### Calculated density, volume per atom and formation energy for crystals of space group I4_1/amd

I ran PBEsol calculations in VASP for 10 crystals of space group I4_1/amd. The table gives their density, volume per atom and formation energy. Mean atomic mass needs no calculation here. The formula alone gives it.

```
crystal  density (g/cm³)  volume per atom (Å³)  formation energy (eV/atom)  mean atomic mass (u)
Fe2AsO5              4.6                 12.06                     −1.2086                  33.3
CaCrS4               2.6                 23.70                     −0.8132                  36.7
DyVO4                5.8                 13.21                     −3.0316                  46.2
LiScSe2              4.4                 19.79                     −1.5813                  52.5
EuVS4                3.8                 24.35                     −1.0983                  55.2
HfSiS4               4.5                 20.38                     −1.0564                  55.8
TaBiO4               8.0                 15.65                     −2.1468                  75.7
As2Se                6.0                 21.08                      0.0438                  76.3
Sn2P                 6.5                 22.85                     −0.0045                  89.5
Pt4SiGe             15.4                 15.84                     −0.5702                 146.8
```

- Crystals with a higher mean atomic mass mostly have a higher density as well. It is a tendency, not a strict rule.
- EuVS4 is one case that doesn't fit. Its mean atomic mass of 55.2 u is higher than the 33.3 u of Fe2AsO5. Its density of 3.8 g/cm³ is lower than the 4.6 g/cm³ of Fe2AsO5.
- The atoms of EuVS4 are heavier than those of Fe2AsO5. Even so, EuVS4 is less dense. Each atom in EuVS4 has 24.35 Å³ of space, against 12.06 Å³ in Fe2AsO5. Since density is mean atomic mass divided by volume per atom, the extra room outweighs the extra mass.
- HfSiS4 and DyVO4 also go against the tendency. With 55.8 u against 46.2 u, HfSiS4 has the higher mean atomic mass. Its density of 4.5 g/cm³ is still lower than the 5.8 g/cm³ of DyVO4.
- The lower density of HfSiS4 comes from how much room its atoms take. Its volume per atom is 20.38 Å³, compared with 13.21 Å³ for DyVO4. This holds even though its atoms are heavier. Density is mean atomic mass divided by volume per atom, and here the volume ratio is larger than the mass ratio.
- The highest density belongs to Pt4SiGe, with 15.4 g/cm³. The lowest belongs to CaCrS4, with 2.6 g/cm³.
- 3 crystals in the table contain sulfur. Their mean density is 3.6 g/cm³, against 7.2 g/cm³ for the others.